## Calculated Young's modulus, formation energy and bulk modulus of crystals that contain caesium

We calculated the Young's modulus, formation energy and bulk modulus of 10 crystals that contain caesium with PET-OMAD-S. The calculations were run in UPET. The results are in the table.

| crystal | Young's modulus (GPa) | formation energy (eV/atom) | bulk modulus (GPa) |
|---|---|---|---|
| CsK3Cl4 (Pm-3m) | 22 | -1.960 | 17.65 |
| Cs2SrSnCl6 (P4/mmm) | 27 | -1.900 | 23.35 |
| CsK3Br4 (Pm-3m) | 18 | -1.826 | 13.31 |
| Cs3KI4 (Pm-3m) | 11 | -1.631 | 9.30 |
| CsK3I4 (Pm-3m) | 13 | -1.584 | 11.88 |
| Cs2SnPbCl6 (P4/mmm) | 26 | -1.511 | 24.27 |
| Cs4SnPbCl12 (P4/mmm) | 15 | -1.492 | 9.76 |
| Cs2HgGeCl6 (Amm2) | 28 | -1.324 | 22.61 |
| CsBiS2 (R-3m) | 57 | -0.823 | 38.75 |
| Cs3RbH4 (Pm-3m) | 17 | -0.190 | 8.25 |

In most cases, a higher bulk modulus goes with a higher Young's modulus. There may be exceptions. Compare CsK3I4 with Cs3RbH4. The bulk modulus is higher for CsK3I4 (11.88 GPa) than for Cs3RbH4 (8.25 GPa). But the Young's modulus of CsK3I4 (13 GPa) is lower than that of Cs3RbH4 (17 GPa). We can follow one element down its group: CsK3Cl4 17.65 GPa, CsK3Br4 13.31 GPa, CsK3I4 11.88 GPa. The bulk modulus drops from each crystal to the next.